The following table gathers 8 crystals that contain iron, together with their degree of spin polarisation near the Fermi level, density of states near the Fermi level and formation energy as calculated at the r2SCAN level in GPAW 26.7.0.

```
crystal	structure	degree of spin polarisation (%)	DOS within 0.2 eV of the Fermi level (states/eV per atom)	formation energy (eV/atom)
FeRuBi2O6	R3	99.97	0.361	-1.22
Fe3Co2Pt	P-3m1	70.82	0.903	-0.19
MnFe2NiPt2	P4/mmm	59.93	0.737	-0.30
Fe3Co3Pt2	P-4m2	59.34	0.632	-0.18
Fe3Pd3Pt2	P-4m2	55.95	0.702	-0.20
Fe3C	R-3c	53.78	0.497	0.15
LaFeCo	Imma	49.47	0.814	0.12
FePdTe2	P-3m1	22.77	0.615	-0.13
```

Crystals with a higher formation energy tend to have a lower degree of spin polarisation near the Fermi level. You can see an exception in Fe3C and FePdTe2: Fe3C has the higher formation energy of the two, 0.15 eV/atom compared with −0.13 eV/atom, and still its degree of spin polarisation near the Fermi level (53.78 %) is higher than that of FePdTe2 (22.77 %). The degree of spin polarisation near the Fermi level is highest for FeRuBi2O6, at 99.97 %, and lowest for FePdTe2, at 22.77 %.